**Ionisation energy, electron affinity, mean nearest-neighbour distance and band gap for a set of films that contain aluminium**

For 11 films that contain aluminium, the ionisation energy, electron affinity, mean nearest-neighbour distance and band gap were calculated with r2SCAN+D3(BJ)-ATM in the unnamed plane-wave code, and the results are collected in the table.

| crystal | crystal structure | film | ionisation energy (eV) | electron affinity (eV) | mean nearest-neighbour distance (Å) | band gap (eV) |
|---|---|---|---|---|---|---|
| AlGa3As2P2(010) | Cm | 9.8 Å | 5.46 | 4.3 | 2.3599 | 1.157 |
| AlGaInP3(11-20) | P3m1 | 9.9 Å | 5.61 | 4.2 | 2.3670 | 1.364 |
| AlGa4InN6(010) | Cm | 9.8 Å | 6.23 | 4.1 | 1.8984 | 2.119 |
| Al3InBAs5(11-20) | R3m | 7.9 Å | 5.32 | 4.1 | 2.3355 | 1.231 |
| Al2SiGeO7(010) | Cm | 7.8 Å | 7.69 | 4.0 | 1.7122 | 3.667 |
| Al6As5P(10-10) | P31m | 12.1 Å | 5.73 | 3.7 | 2.4005 | 2.009 |
| AlGaCu2O4(11-20) | P-3m1 | 5.9 Å | 4.79 | 3.5 | 1.8230 | 1.323 |
| SrAlGaSe4(100) | P4/nbm | 3.8 Å | 6.02 | 3.1 | 2.5158 | 2.913 |
| AlCuSe2(110) | I-42d | 4.0 Å | 6.03 | 3.1 | 2.3363 | 2.942 |
| TaAlO4(001) | C2/m | 18.4 Å | 7.17 | 2.8 | 1.8593 | 4.349 |
| Al2O3(100) | C2/m | 5.8 Å | 7.32 | 2.1 | 1.7800 | 5.203 |

The band gap generally follows the ionisation energy. A higher ionisation energy usually comes with a larger band gap, though not in every case. The trend does not hold everywhere. Compared with AlGaCu2O4(11-20), AlGa3As2P2(010) has a higher ionisation energy (5.46 eV against 4.79 eV), but its band gap is smaller (1.157 eV against 1.323 eV).